Calculated band gap on the k-point mesh and maximum atomic spin moment of crystals of three elements

To get a feel for how such data can be read, we start from a table of 15 crystals of three elements. Their band gap on the k-point mesh and maximum atomic spin moment were calculated with r2SCAN in VASP. It is important to know that the atomic positions and cell shapes came from an earlier relaxation with PBE+U. Gaps under 0.1 eV are given as zero.

| crystal | structure | gap on the k-point mesh (eV) | max. spin moment of an atom (μB) |
|---|---|---|---|
| Fe4Sb2O9 | Cc | 0.00 | 3.7 |
| Mn6O11F | Amm2 | 0.00 | 3.4 |
| Co2Te2O9 | Fdd2 | 0.00 | 0.8 |
| NiCu4F7 | F-43m | 0.00 | 1.7 |
| Na8Ni5O10 | Cm | 0.23 | 0.5 |
| Cr3SbO7 | R3m | 0.43 | 2.9 |
| Li6Mn5O12 | C2 | 0.45 | 3.6 |
| Mn5CrO8 | P1 | 0.69 | 4.4 |
| Y3CoO6 | Cmc2_1 | 0.91 | 2.9 |
| YMnF6 | P4_2/mcm | 1.04 | 3.8 |
| Fe2SnF6 | P4_2/mnm | 1.32 | 3.7 |
| BaFe2F8 | I422 | 1.71 | 4.3 |
| MnNi6O8 | Fm-3m | 1.88 | 2.9 |
| CrPbO4 | P2_1/c | 2.03 | 0.0 |
| CaCoF4 | C2/c | 2.16 | 2.8 |

Knowing the maximum atomic spin moment of a crystal in this table does not tell us much about its band gap on the k-point mesh, since the two show no clear relation here.